## Computed mean nearest-neighbour distance, density, band gap and formation energy for crystals that contain hafnium

We computed the mean nearest-neighbour distance, density, band gap and formation energy of 13 crystals that contain hafnium at the PBE level in ABINIT, and the table gathers the values.

```
crystal	structure	mean nearest-neighbour distance (Å)	density (g/cm³)	band gap (eV)	formation energy (eV/atom)
HfSnS4	Imma	2.568	4.875	0.3	-0.91
HfC	WC type	2.368	11.982	0.0	-0.24
ZrHf2C2N	P3m1	2.299	10.770	0.0	-1.27
HfNF	half-Heusler	2.239	10.162	3.9	-2.33
HfSnPb2O6	Fm-3m	2.237	9.482	2.5	-1.90
Sr2HfSnO6	I4/m	2.187	6.856	3.9	-2.76
Mg2HfTiO6	Fm-3m	2.108	4.992	1.2	-2.52
Hf3SnO8	P-43m	2.072	9.603	3.8	-2.93
Zr2HfB6	R-3m	2.059	7.712	0.0	-1.01
ZrHfTi2O8	I-4	1.904	6.258	3.2	-3.21
HfTiSn2O8	P3m1	1.881	2.877	3.7	-2.18
HfTiSiGeO8	I-4m2	1.757	5.780	2.7	-2.63
ZrHfSi2O8	I-4m2	1.721	5.670	4.7	-3.13
```

Crystals with a larger mean nearest-neighbour distance tend to have a higher formation energy as well, though not necessarily without exceptions. HfNF and Zr2HfB6 run against this pattern. HfNF has the larger mean nearest-neighbour distance (2.239 Å vs. 2.059 Å), and still its formation energy, -2.33 eV/atom, is lower than the -1.01 eV/atom found for Zr2HfB6. HfSnS4 has the largest mean nearest-neighbour distance in the table, at 2.568 Å, and ZrHfSi2O8 has the smallest mean nearest-neighbour distance, at 1.721 Å. Hf3SnO8 (2.072 Å) and Zr2HfB6 (2.059 Å) match closely in mean nearest-neighbour distance. Their formation energy, however, is -2.93 eV/atom and -1.01 eV/atom, respectively.